Calculated formation energies of crystals that contain gold

We calculated the formation energies of 12 crystals that contain gold with PBEsol. The calculations were run in GPAW 26.7.0. The results are in the table. The column with the mean atomic mass needs no calculation. The formula is enough to find it.

| crystal | structure | formation energy (eV/atom) | mean atomic mass (u) |
|---|---|---|---|
| AgAu2Pt | F-43m | 0.06 | 174.2 |
| Rb2Zr2Au2PN3 | Fmm2 | -0.52 | 82.0 |
| AuSn2 | I4/mmm | -0.10 | 144.8 |
| Ni3AuSn4 | Pmma | -0.27 | 106.0 |
| CdAu2SiS4 | I-42m | -0.31 | 82.8 |
| AuP2I | Pmma | 0.05 | 96.5 |
| ScAuSe2 | P3m1 | -0.90 | 100.0 |
| AgAuS | Fddd | 0.00 | 112.3 |
| Na2CuAuO4 | Amm2 | -0.82 | 46.3 |
| Cu3Au3Sn2 | Pmm2 | -0.04 | 127.4 |
| AgAu2 | P-3m1 | -0.03 | 167.3 |
| LiMg3Au2 | P-3m1 | -0.54 | 79.0 |

In most cases, a higher formation energy goes with a higher mean atomic mass. There may be exceptions. An exception is AuP2I. Its formation energy is higher than that of AuSn2, at 0.05 eV/atom against -0.10 eV/atom. Its mean atomic mass is lower, though, at 96.5 u against 144.8 u. 3 crystals in the table contain silver. Their mean formation energy is 0.01 eV/atom. The other crystals have a mean formation energy of -0.38 eV/atom.